### On the minimum direct gaps of crystals of space group P-3m1

The table below lists the minimum direct gaps of 11 crystals of space group P-3m1, as calculated with r2SCAN in VASP. These calculations were based on structures that had earlier been relaxed with PBE. The column of mean atomic mass followed from the formula alone and was not part of the calculated results.

| crystal | mean atomic mass (u) | minimum direct gap (eV) |
|---|---|---|
| SiGeO4 | 27.5 | 4.410 |
| K3LiCr2O8 | 25.4 | 3.029 |
| RbLi2H3 | 17.1 | 2.904 |
| BaSr2Ti3O9 | 40.0 | 2.393 |
| SnSiO4 | 35.1 | 2.217 |
| InAgBr2 | 95.6 | 2.126 |
| Cs4BiSbCl12 | 71.5 | 0.849 |
| BaCd2As2 | 102.4 | 0.657 |
| Cs2HfWCl6 | 84.1 | 0.641 |
| Rb4AuIrC4 | 77.9 | 0.601 |
| Rb2ZrWCl6 | 65.9 | 0.513 |

No crystal in the table exceeded SiGeO4 in minimum direct gap (4.410 eV), and none fell below Rb2ZrWCl6 (0.513 eV). A lower mean atomic mass was usually found in the crystals whose minimum direct gap was larger. One exception was InAgBr2, whose minimum direct gap of 2.126 eV was larger than the 0.513 eV of Rb2ZrWCl6, while its mean atomic mass, 95.6 u, was higher than that of Rb2ZrWCl6, 65.9 u. A further exception was SiGeO4: its minimum direct gap of 4.410 eV was larger than that of RbLi2H3 (2.904 eV), yet its mean atomic mass (27.5 u) was higher than the 17.1 u found for RbLi2H3. For the 4 crystals in the table that contain oxygen, the minimum direct gap averaged 3.012 eV. The remaining crystals averaged 1.184 eV.